Data set: volume per atom and linear thermal expansion coefficient at 300 K of crystals that contain phosphorus

What follows is a table of volume per atom and linear thermal expansion coefficient at 300 K for 8 crystals that contain phosphorus, computed with VASP 6.6.1 at the PBEsol level. No calculation is needed for the mean atomic mass, which is obtained from the composition given by the formula.

```
crystal,volume per atom (Å³),linear thermal expansion at 300 K (×10⁻⁶/K),mean atomic mass (u)
AlP (wurtzite),20.5,2.6,29.0
Al2BP3 (Imm2),17.2,3.4,26.3
B4SbP3 (P-43m),13.0,3.5,32.2
GaBP2 (P-4m2),15.5,4.2,35.6
Mo3PC2 (R32),11.6,4.6,57.1
Mo3P2C (R32),12.9,5.2,60.3
Zr4PN3 (Pm-3m),13.4,10.2,54.7
SrCuP (P6_3/mmc),20.1,13.3,60.7
```

A larger linear thermal expansion coefficient at 300 K mostly goes together with a higher mean atomic mass in this set, with some exceptions. Set against AlP, Al2BP3 breaks the pattern: with 3.4 ×10⁻⁶/K its linear thermal expansion coefficient at 300 K is larger than the 2.6 ×10⁻⁶/K of AlP, but with 26.3 u its mean atomic mass is lower than the 29.0 u of AlP.